The table below covers 10 films that contain oxygen and gives the ionisation energy, mean nearest-neighbour distance, band gap and electron affinity of each. r2SCAN calculations in the unnamed code supply every value.

| crystal | crystal structure | film | ionisation energy (eV) | mean nearest-neighbour distance (Å) | band gap (eV) | electron affinity (eV) |
|---|---|---|---|---|---|---|
| Sr3SiO(100) | Pnma | 7.1 Å | 2.003 | 2.5969 | 0.331 | 1.67 |
| ZnO(10-10) | wurtzite | 11.4 Å | 5.870 | 1.9159 | 1.287 | 4.58 |
| In2O3(11-20) | R-3c | 5.5 Å | 6.709 | 2.0788 | 1.293 | 5.42 |
| BaSrZn2S2O2(010) | Amm2 | 3.9 Å | 5.201 | 2.1255 | 3.115 | 2.09 |
| Li2ScInO4(100) | I-4m2 | 8.5 Å | 5.447 | 2.0927 | 3.150 | 2.30 |
| NbAlO4(010) | Pbcn | 11.3 Å | 7.097 | 1.8309 | 3.175 | 3.92 |
| ScVO4(001) | I4_1/a | 5.3 Å | 8.181 | 1.7722 | 3.338 | 4.84 |
| CaO2(010) | C2/c | 3.5 Å | 5.473 | 1.7360 | 3.476 | 2.00 |
| SiGeN2O(100) | P2_1 | 9.5 Å | 6.970 | 1.6742 | 3.489 | 3.48 |
| HfO2(110) | P2_1/c | 3.6 Å | 6.804 | 1.9793 | 4.541 | 2.26 |

As a rule, though not without exceptions, the mean nearest-neighbour distance is smaller where the ionisation energy is higher. Compare HfO2(110) with CaO2(010): HfO2(110) has a higher ionisation energy (6.804 eV against 5.473 eV), and still its mean nearest-neighbour distance is larger (1.9793 Å against 1.7360 Å).